### Minimum optical phonon frequency and lattice parameter a of crystals of space group P6_3/m

Below are the minimum optical phonon frequency and lattice parameter a of 8 crystals of space group P6_3/m, all computed with PET-MAD-S 1.6 using UPET 0.3.1.

```
crystal   min. optical phonon at Γ (cm⁻¹)   a (Å)
Ti4Al3                                132   7.677
Ge3N4                                 106   8.044
LaCl3                                  85   7.541
LaBr3                                  75   7.988
LaI3                                   50   8.784
BaMo3Te3                               48   9.665
Ge3As4                                −74  10.505
Ge3P4                                −125  10.054
```

Crystals with a higher minimum optical phonon frequency mostly have a smaller lattice parameter a. Ti4Al3 goes against this: its minimum optical phonon frequency is higher than that of LaCl3 (132 cm⁻¹ against 85 cm⁻¹), yet its lattice parameter a is larger (7.677 Å against 7.541 Å). Of the crystals, 3 contain germanium. Their mean minimum optical phonon frequency is −31 cm⁻¹, against 78 cm⁻¹ for the others. The highest minimum optical phonon frequency belongs to Ti4Al3 at 132 cm⁻¹, the lowest minimum optical phonon frequency to Ge3P4 at −125 cm⁻¹. In this table a negative frequency denotes an imaginary mode. Its presence means the structure is unstable as given.